Crystals that contain zinc: formation energy and mean nearest-neighbour distance

This table covers 11 crystals that contain zinc. Listed are formation energy and mean nearest-neighbour distance, calculated at the PET-OMat-S level with UPET.

```
crystal     structure  formation energy (eV/atom)  mean nearest-neighbour distance (Å)
Mg2ZnS3         P-3m1                     −1.1108                               2.5862
Zn4Be4SeS7       P3m1                     −0.8568                               2.2029
Zn3Cd5SeS7       P3m1                     −0.6680                               2.4760
Zn4Te2SeS          Cm                     −0.5705                               2.5012
Zn2SiGeN4        P2_1                     −0.5369                               1.8567
SrZn2As2       P4/nmm                     −0.4894                               2.7298
ZnHgPbTe3        Imm2                     −0.2500                               2.8454
Zn4Cu2AuPt       Pmmm                     −0.2353                               2.6612
LiZn2        P6_3/mmc                     −0.2039                               2.6803
Hf2Zn          I4/mmm                     −0.1849                               2.9096
MnZn3        P6_3/mmc                     −0.0280                               2.6736
```

Of all entries, Hf2Zn shows the largest mean nearest-neighbour distance and Zn2SiGeN4 the smallest: 2.9096 Å against 1.8567 Å. Formation energy generally follows mean nearest-neighbour distance: crystals whose mean nearest-neighbour distance is larger mostly have a higher formation energy. Mg2ZnS3 and Zn2SiGeN4 do not fit this pattern. Mean nearest-neighbour distance is larger for Mg2ZnS3 (2.5862 Å against 1.8567 Å), while its formation energy is lower (−1.1108 eV/atom against −0.5369 eV/atom).